Calculated values of maximum zone-centre phonon frequency without LO shift and volume per atom for crystals that contain zinc

The table below lists the maximum zone-centre phonon frequency without LO shift and volume per atom of 11 crystals that contain zinc. I calculated all values with Stillinger-Weber in LAMMPS.

<table>
<tr><th>crystal</th><th>max. phonon at Γ, no LO shift (cm⁻¹)</th><th>volume per atom (Å³)</th></tr>
<tr><td>HgZnTe2 (P6_3mc)</td><td>265.80</td><td>30.883</td></tr>
<tr><td>ZnCd4Te3Se2 (Imm2)</td><td>264.61</td><td>30.242</td></tr>
<tr><td>Zn2Cd2Te2SeS (P3m1)</td><td>410.44</td><td>27.309</td></tr>
<tr><td>ZnHg3Se2S2 (Cm)</td><td>395.31</td><td>25.232</td></tr>
<tr><td>ZnCdSe2 (Pmc2_1)</td><td>317.80</td><td>25.118</td></tr>
<tr><td>ZnCdSe2 (P6_3mc)</td><td>317.87</td><td>25.079</td></tr>
<tr><td>Zn4HgTeSe4 (Imm2)</td><td>324.76</td><td>24.958</td></tr>
<tr><td>ZnCd2SeS2 (I-4m2)</td><td>433.03</td><td>23.854</td></tr>
<tr><td>ZnCd2HgS4 (P3m1)</td><td>444.57</td><td>23.512</td></tr>
<tr><td>Zn2CdHgS4 (P-42m)</td><td>445.49</td><td>22.237</td></tr>
<tr><td>Zn6Cd2SeS7 (Cm)</td><td>455.35</td><td>21.443</td></tr>
</table>

On the whole, the volume per atom is smaller where the maximum zone-centre phonon frequency without LO shift is higher, though not in every case. Zn2Cd2Te2SeS and ZnCdSe2 (P6_3mc) go against this: with 410.44 cm⁻¹ against 317.87 cm⁻¹, Zn2Cd2Te2SeS has the higher maximum zone-centre phonon frequency without LO shift, while its volume per atom (27.309 Å³) is larger than that of ZnCdSe2 (P6_3mc) (25.079 Å³). The mean volume per atom is 28.348 Å³ for the 4 crystals that contain tellurium and 23.782 Å³ for all other crystals here. I find the largest volume per atom for HgZnTe2, 30.883 Å³, and the smallest for Zn6Cd2SeS7, 21.443 Å³. I should add that such calculations leave open whether each of these crystals can be made. Some of them exist only on paper.